Density of states near the Fermi level and work function across films with (0001) faces

Here we have 9 films with (0001) faces, and the table gives their density of states near the Fermi level and work function as we calculate them with optB88-vdW in SIESTA. The geometry comes from another method: we relax each crystal structure with PBEsol before computing anything else.

| crystal | crystal structure | film | DOS within 0.2 eV of the Fermi level (states/eV per atom) | work function (eV) |
|---|---|---|---|---|
| Fe6GeSn(0001) | – | 8 Å, Ge at the surface | 0.75 | 4.519 |
| CoNiCu(0001) | – | 12 Å, Cu at the surface | 1.04 | 5.185 |
| VAl3O6(0001) | – | 9 Å, V at the surface | 0.51 | 3.249 |
| V2O3(0001) | R-3c | 4.7 Å | 0.66 | 2.954 |
| CoNiPt(0001) | – | 12 Å, Pt at the surface | 1.13 | 5.461 |
| CoNiRu(0001) | – | 12 Å, Ru at the surface | 1.38 | 5.241 |
| Zr(0001) | hcp | 15.4 Å | 1.28 | 3.792 |
| CoNi2(0001) | – | 12 Å, Ni at the surface | 1.28 | 4.910 |
| Fe3Sn(0001) | – | 8 Å, Sn at the surface | 0.73 | 4.474 |

CoNiPt(0001) has the largest work function in the table, 5.461 eV, and V2O3(0001) has the smallest, 2.954 eV. If we compare any two crystals, the one with the larger work function most often has the higher density of states near the Fermi level as well.

Not every pair follows it. CoNiCu(0001) has a work function of 5.185 eV and Zr(0001) one of 3.792 eV, but the density of states near the Fermi level of CoNiCu(0001) is 1.04 states/eV per atom, which is lower than the 1.28 states/eV per atom of Zr(0001). Group the 4 crystals that contain nickel together, and their mean work function comes to 5.199 eV. The rest come to 3.798 eV.